For 13 crystals that contain iodine, the minimum direct gaps were calculated with LDA (VWN), using FLEUR. The results are collected in the following table. All structures used here had first been relaxed with PBEsol. The mean atomic mass listed in the table followed from the formula alone, not from the calculations.

```
crystal	minimum direct gap (eV)	mean atomic mass (u)
BaIF (P4/nmm)	3.70	94
Li2ICl (P3m1)	3.67	44
Cs3I2Br (P4/mmm)	3.67	122
KI (rock salt)	3.66	83
Rb3I2Br (P4/mmm)	3.32	98
CsGeI2Br (Pmmm)	1.68	108
Tl3I2Br (P4/mmm)	1.63	158
TlAgI2 (I4/mcm)	1.19	142
CsPbI3 (cubic perovskite)	1.18	144
FePI (Pmn2_1)	0.76	71
CsGeI2Br (Cm)	0.71	108
Ag2ICl (P3m1)	0.66	95
FeSbI (Pmn2_1)	0.39	102
```

The largest minimum direct gap in the table was that of BaIF, 3.70 eV, and the smallest was that of FeSbI, 0.39 eV. The mean atomic mass and the minimum direct gap did not show any clear connection here.